For 9 crystals of space group R3m, we calculated the mean nearest-neighbour distance, elastic constant C12, elastic constant C11 and elastic constant C33 with PET-OMat-S, using UPET 0.3.1. The results are given below.

| crystal | mean nearest-neighbour distance (Å) | C12 (GPa) | C11 (GPa) | C33 (GPa) |
|---|---|---|---|---|
| ScIn3B3 | 2.0406 | 19 | 123.4 | 134.92 |
| Al2In5Sb2N5 | 2.1655 | 53 | 107.7 | 73.09 |
| Co3Si2SeS | 2.2343 | 77 | 224.6 | 285.83 |
| AlGa4Sb3N2 | 2.2725 | 52 | 51.0 | 122.40 |
| CuHgTeS | 2.4483 | 40 | 60.6 | 100.17 |
| Mg5Se4S | 2.5542 | 35 | 71.2 | 77.79 |
| MgCd4Se5 | 2.6591 | 35 | 69.9 | 73.61 |
| AlIn3BiAs3 | 2.6692 | 29 | 70.4 | 83.00 |
| ScAlBi2 | 2.8208 | 25 | 46.7 | 66.95 |

Of the crystals in the table, ScAlBi2 has the largest mean nearest-neighbour distance (2.8208 Å) and ScIn3B3 the smallest mean nearest-neighbour distance (2.0406 Å). Where the elastic constant C11 is higher, the mean nearest-neighbour distance is usually smaller. AlIn3BiAs3 departs from this trend. Its elastic constant C11 is higher than that of AlGa4Sb3N2 (70.4 GPa against 51.0 GPa), yet its mean nearest-neighbour distance is larger (2.6692 Å against 2.2725 Å). Some of these crystals exist only on paper, and calculations of this kind cannot show whether all of them can be made.